Table of mean nearest-neighbour distance, electron affinity, surface energy and minimum direct gap: films with (110) faces

The mean nearest-neighbour distance, electron affinity, surface energy and minimum direct gap of 16 films with (110) faces were computed in the unnamed plane-wave code at the r2SCAN+D4 level and are listed here.

```
crystal	crystal structure	film	mean nearest-neighbour distance (Å)	electron affinity (eV)	surface energy (J/m²)	minimum direct gap (eV)
CdTe(110)	zinc blende	14.0 Å	2.792	3.9	0.345	1.673
ZnTe(110)	zinc blende	10.9 Å	2.600	3.2	0.415	2.237
CdSiBi2(110)	I-42d	11.5 Å	2.717	4.1	0.450	0.493
Cd2SeS(110)	I-42d	8.4 Å	2.517	4.2	0.490	1.942
BeTe(110)	zinc blende	13.9 Å	2.409	3.5	0.554	2.573
GaSb(110)	zinc blende	4.4 Å	2.602	3.8	0.554	1.561
AgGaS2(110)	I-42d	18.0 Å	2.320	4.2	0.587	1.941
Cu2SiS3(110)	Cmc2_1	10.9 Å	2.145	3.9	0.598	1.832
ZnCdO2(110)	P4/mmm	4.5 Å	2.132	4.3	0.800	2.145
MgF2(110)	rutile	9.8 Å	1.941	2.4	0.878	6.883
MgZnO2(110)	P4/mmm	17.0 Å	2.108	2.6	1.105	3.509
Mg3ZnO4(110)	P4/mmm	6.3 Å	2.091	1.9	1.152	3.620
ThSiO4(110)	I4_1/amd	10.1 Å	1.752	2.5	1.391	4.745
Ag2O3(110)	Fdd2	16.2 Å	1.981	6.1	1.772	0.270
BP(110)	zinc blende	9.6 Å	1.924	5.0	2.318	1.785
MgO(110)	rock salt	9.0 Å	2.025	2.1	2.614	2.685
```

At 6.1 eV, the electron affinity of Ag2O3(110) is the largest in the set, and at 1.9 eV, that of Mg3ZnO4(110) is the smallest. As the electron affinity increases, the minimum direct gap mostly decreases. Compare ZnCdO2(110) with GaSb(110): the electron affinity is 4.3 eV against 3.8 eV, while the minimum direct gap is 2.145 eV against 1.561 eV, so ZnCdO2(110) has the larger minimum direct gap despite the larger electron affinity. Another case runs against the trend. Cd2SeS(110) has a larger electron affinity than CdTe(110), 4.2 eV against 3.9 eV, but its minimum direct gap of 1.942 eV is larger than the 1.673 eV of CdTe(110). Split by whether they contain magnesium, the crystals differ in mean electron affinity: 2.2 eV for those 4, 4.1 eV for the others.